Crystals of space group Pm-3m: Poisson's ratio, linear thermal expansion coefficient at 300 K and transverse speed of sound

The table below lists the Poisson's ratio, linear thermal expansion coefficient at 300 K and transverse speed of sound of 9 crystals of space group Pm-3m, all calculated with PET-OMAD-S in UPET.

<table>
<tr><th>crystal</th><th>Poisson's ratio</th><th>linear thermal expansion at 300 K (×10⁻⁶/K)</th><th>transverse speed of sound (km/s)</th></tr>
<tr><td>Ba4TeSe3</td><td>0.273</td><td>16.21</td><td>1.93</td></tr>
<tr><td>Rb3KCl4</td><td>0.278</td><td>39.16</td><td>1.81</td></tr>
<tr><td>Ba3PbF8</td><td>0.356</td><td>20.70</td><td>1.82</td></tr>
<tr><td>Ba4TeS3</td><td>0.274</td><td>15.76</td><td>2.17</td></tr>
<tr><td>Sc3ZrN4</td><td>0.173</td><td>6.42</td><td>5.77</td></tr>
<tr><td>Sr4SeS3</td><td>0.237</td><td>14.95</td><td>2.78</td></tr>
<tr><td>Ti4C3N</td><td>0.237</td><td>5.57</td><td>5.70</td></tr>
<tr><td>BaSr3Te4</td><td>0.261</td><td>19.05</td><td>1.96</td></tr>
<tr><td>K4H3Cl</td><td>0.265</td><td>13.91</td><td>2.58</td></tr>
</table>

The Poisson's ratio ranges from 0.173 for Sc3ZrN4 up to 0.356 for Ba3PbF8. As a rule, though not without exceptions, the crystals whose Poisson's ratio is higher are those whose transverse speed of sound is lower. Contrary to this tendency, Ba3PbF8 has a higher Poisson's ratio than Rb3KCl4 (0.356 against 0.278), while its transverse speed of sound is higher (1.82 km/s against 1.81 km/s).